For 17 point defects in crystals that contain oxygen we tabulate the distance to the site's neighbours, maximum atomic spin moment and maximum gap near the Fermi level. These are computed results, obtained with r2SCAN+D3(BJ)-ATM using the unnamed plane-wave code.

```
crystal    crystal structure                             defect  mean distance to neighbours (Å)  max. spin moment of an atom (μB)  max. gap near the Fermi level (eV)
Ta2O5                   Pmmn                            2.5% As                             2.39                             0.454                                1.14
LaY3O6                  P3m1         Ca-doped, cell of 40 atoms                             2.31                             0.260                                4.52
ZrO2                  P2_1/c                           6.25% Lu                             2.23                             0.114                                4.07
MgO                rock salt         Pt-doped, cell of 54 atoms                             2.23                             1.280                                1.74
BeO                 P4_2/mnm         Sb-doped, cell of 64 atoms                             2.18                             0.155                                1.94
TiO2                I4_1/amd          Y-doped, cell of 54 atoms                             2.17                             0.189                                2.34
LaGaO3                  R-3c         Cd-doped, cell of 30 atoms                             2.15                             0.132                                3.92
Sn2O3                      –  Sb-doped, sheet, cell of 30 atoms                             2.13                             0.178                                1.25
Ba2LaRuO6                P-1          F-doped, cell of 40 atoms                             2.13                             1.724                                0.83
ZnGeO3                  Pnma         In-doped, cell of 40 atoms                             2.10                             0.090                                2.60
MgO2                    Pa-3         Li-doped, cell of 48 atoms                             2.10                             0.070                                4.50
ZrGeO4                P4/nbm         In-doped, cell of 24 atoms                             2.04                             0.107                                4.07
NbAlO4                  C2/m         Sn-doped, cell of 36 atoms                             2.03                             0.340                                3.75
LiNbO3                   R-3         Ru-doped, cell of 40 atoms                             1.96                             1.659                                1.77
In2Si2O7               Fd-3m         Ga-doped, cell of 44 atoms                             1.96                             0.104                                2.47
GaAgO2                Pna2_1         Zn-doped, cell of 32 atoms                             1.94                             0.140                                0.52
LaVO4                 P2_1/c         Ti-doped, cell of 24 atoms                             1.83                             0.618                                2.89
```

In this table there is no clear relation between the maximum atomic spin moment and the distance to the site's neighbours. Of the crystals listed, Ta2O5 with 2.5% As has the largest distance to the site's neighbours (2.39 Å) and Ti-doped LaVO4 the smallest (1.83 Å).